Calculations with PBE in VASP 6.6.1 supplied the formation energy, band gap and lattice parameter a shown here for 10 crystals of space group P3_121 that contain oxygen.

| crystal | formation energy (eV/atom) | band gap (eV) | a (Å) |
|---|---|---|---|
| ZrO2 | -3.2106 | 4.64 | 6.2365 |
| TiO2 | -3.0345 | 3.33 | 5.7557 |
| VO2 | -2.3731 | 0.00 | 5.6201 |
| AlSbO4 | -1.9015 | 2.64 | 5.3276 |
| AlBiO4 | -1.5138 | 1.22 | 5.3043 |
| AlPO4 | -2.6644 | 5.61 | 5.0603 |
| GaPO4 | -2.1231 | 4.41 | 5.0097 |
| BAsO4 | -1.6290 | 3.86 | 4.6376 |
| BPO4 | -2.2777 | 7.00 | 4.5466 |
| BNO4 | -0.5497 | 5.06 | 4.1399 |

Sorting by formation energy shows a tendency: the higher the formation energy, the smaller the lattice parameter a, with some departures. Consider AlBiO4 and BPO4. Although the formation energy of AlBiO4 is higher (-1.5138 eV/atom against -2.2777 eV/atom), its lattice parameter a is larger: 5.3043 Å against 4.5466 Å. AlSbO4 is another exception: its formation energy is higher than that of AlPO4 (-1.9015 eV/atom vs. -2.6644 eV/atom), yet its lattice parameter a is larger (5.3276 Å vs. 5.0603 Å). At -0.5497 eV/atom, the formation energy of BNO4 is the highest listed. ZrO2 sits at the other end with -3.2106 eV/atom. No monotonic trend in formation energy appears down the group: BPO4 -2.2777 eV/atom, AlPO4 -2.6644 eV/atom, GaPO4 -2.1231 eV/atom. The 3 crystals that contain boron have a mean formation energy of -1.4855 eV/atom, the others one of -2.4030 eV/atom.